Density, formation energy and mean nearest-neighbour distance in crystals that contain tungsten, calculated values

The table holds 16 crystals that contain tungsten. It lists their density, formation energy and mean nearest-neighbour distance. MACE was used to compute these with MACE-MPA-0. The mean atomic mass is a property of the formula. The calculations do not produce it.

```
crystal              density (g/cm³)  formation energy (eV/atom)  mean nearest-neighbour distance (Å)  mean atomic mass (u)
TiWMoSi6 (Fmm2)                 6.79                     -0.4569                                 2.60                 55.13
TaWSi4 (P4/mmm)                 9.48                     -0.3783                                 2.63                 79.52
Ta3Al5W2 (P4/mmm)              10.75                     -0.0966                                 2.78                104.54
VWN2 (P4/mmm)                  11.71                     -0.5004                                 2.10                 65.70
TiTaWC3 (Imm2)                 11.76                     -0.5522                                 2.17                 74.78
Co2CuW (P3m1)                  11.94                      0.2557                                 2.52                 91.31
TaW2Mo3C6 (P3m1)               11.99                     -0.1264                                 2.19                 75.71
Zr2HfTaNb4W4 (Pmm2)            11.99                     -0.0166                                 2.86                137.41
CrW2MoN4 (P-3m1)               12.26                     -0.3471                                 2.14                 71.46
WMo3 (P4/mmm)                  12.43                     -0.0009                                 2.73                117.92
Co7W3Mo3 (R3m)                 12.71                     -0.0330                                 2.46                 96.30
AlW2C (P6_3/mmc)               12.75                     -0.0292                                 2.28                101.67
ZrHfW2N4 (P-6m2)               13.12                     -0.7678                                 2.20                 86.68
NbW2Mo2 (Fmmm)                 13.32                     -0.0605                                 2.73                130.50
HfWB2 (Amm2)                   13.92                     -0.6860                                 2.11                 95.99
Ta3WC4 (Pm-3m)                 14.65                     -0.4288                                 2.22                 96.84
```

Crystals with a larger mean nearest-neighbour distance mostly have a higher mean atomic mass as well. This is a tendency, not a strict rule. Compare TiWMoSi6 with HfWB2. The mean nearest-neighbour distance is larger for TiWMoSi6, at 2.60 Å against 2.11 Å. The mean atomic mass of TiWMoSi6, 55.13 u, is nevertheless lower than that of HfWB2, 95.99 u. Compare also TaWSi4 with Ta3WC4. The mean nearest-neighbour distance is larger for TaWSi4, at 2.63 Å against 2.22 Å. The mean atomic mass does not follow. For TaWSi4 it is 79.52 u, and for Ta3WC4 it is 96.84 u, so it is lower for TaWSi4. Zr2HfTaNb4W4 has the largest mean nearest-neighbour distance in the table, at 2.86 Å. VWN2 has the smallest, at 2.10 Å.